**The band gaps of crystals of four elements**

Using GPAW with PBE, the band gaps were calculated for 8 crystals of four elements, and the table below gives the values. Structural relaxation had already been done with r2SCAN, and the calculations use those structures. As for the mean atomic mass, it follows from the formula rather than from the calculations.

| crystal | structure | band gap (eV) | mean atomic mass (u) |
|---|---|---|---|
| TaNb3As2P2 | Pmm2 | 0.0 | 83.9 |
| Mg3SnTe2Se2 | Pmmm | 0.0 | 75.6 |
| BaSrHf2O6 | P4/mmm | 3.7 | 67.8 |
| HfNb2Mo3N6 | P3m1 | 0.0 | 61.3 |
| MgZn5Se3S3 | P3m1 | 1.6 | 57.0 |
| LaAl2BiO6 | I-42m | 2.6 | 49.8 |
| SrAl2B2O7 | R32 | 4.8 | 22.9 |
| MgH4Cl2O2 | C2/m | 5.5 | 14.6 |

On the whole, a higher mean atomic mass goes with a smaller band gap in this table. BaSrHf2O6 and MgZn5Se3S3 run against this tendency: the mean atomic mass of BaSrHf2O6 is higher (67.8 u against 57.0 u), yet its band gap is larger (3.7 eV against 1.6 eV). The 4 crystals that contain oxygen have a mean band gap of 4.2 eV, the others one of 0.4 eV.

As a rule, the band gaps obtained with PBE are smaller than measured band gaps.